Using UPET 0.3.1 and PET-OMat-S, I worked out the elastic constant C33 and volume per atom of 13 crystals that contain rhodium. The results are gathered in the table.

| crystal | structure | C33 (GPa) | volume per atom (Å³) |
|---|---|---|---|
| LaInRh2Bi | I4mm | 118.0 | 23.6 |
| In2Rh | P4/mmm | 154.3 | 21.8 |
| CuRhSbAs | P3m1 | 171.7 | 18.2 |
| Ti2CuRh | P4mm | 182.3 | 14.7 |
| Al3CoPtRh | P4mm | 225.9 | 13.3 |
| LaYAl4Rh6 | P6/mmm | 238.7 | 17.4 |
| TaAlRhRu | P4mm | 266.2 | 14.8 |
| Al4Pt3Rh | R3 | 272.3 | 14.6 |
| Al5Rh4Ir | P4/m | 300.0 | 13.5 |
| NiPt2Rh | P3m1 | 320.6 | 14.3 |
| Al3PtRhRu | P4mm | 339.9 | 13.9 |
| TaNbRh6 | P4/mmm | 378.6 | 14.8 |
| CoRhRu2 | P-6m2 | 466.6 | 13.1 |

- Crystals with a larger volume per atom mostly turn out to have a lower elastic constant C33.
- The tendency does not hold for TaNbRh6 compared with Al3CoPtRh. Although the volume per atom of TaNbRh6 is larger (14.8 Å³ against 13.3 Å³), its elastic constant C33, 378.6 GPa, is higher than the 225.9 GPa of Al3CoPtRh.
- The elastic constants C33 range from 118.0 GPa for LaInRh2Bi up to 466.6 GPa for CoRhRu2.
- Averaging the elastic constant C33 gives 357.6 GPa for the 3 crystals that contain ruthenium and 236.2 GPa for all the others.